The table below lists the bulk modulus and formation energy of 12 crystals of space group R3m that contain phosphorus, all calculated with PET-OMat-S in UPET.

```
crystal,bulk modulus (GPa),formation energy (eV/atom)
Al5AsP4,79.01,-0.5934
AlGa4P5,76.42,-0.4630
Al5As2P3,75.48,-0.5619
Al2In3P4N,74.33,-0.2509
Ga5AsP4,72.08,-0.3963
Al2In3P5,67.13,-0.3639
Ga7As5P2,63.50,-0.3487
Al2In3As3P2,58.48,-0.3186
In5AsP4,55.80,-0.2270
GaIn4As3P2,53.24,-0.2243
GaInBiP,43.89,-0.0915
K4CdAsP,15.33,-0.3953
```

In terms of formation energy, Al5AsP4 sits at the low end with -0.5934 eV/atom and GaInBiP at the high end with -0.0915 eV/atom. There is a rough trend that the formation energy is lower where the bulk modulus is higher. The trend breaks for Al2In3P4N and K4CdAsP. Al2In3P4N has a bulk modulus of 74.33 GPa and K4CdAsP one of 15.33 GPa, yet the formation energy is -0.2509 eV/atom for Al2In3P4N and -0.3953 eV/atom for K4CdAsP, so higher for Al2In3P4N. For Al5As2P3 and Al2In3P4N the bulk modulus is nearly the same (75.48 GPa vs. 74.33 GPa), but the formation energy differs noticeably (-0.5619 eV/atom vs. -0.2509 eV/atom).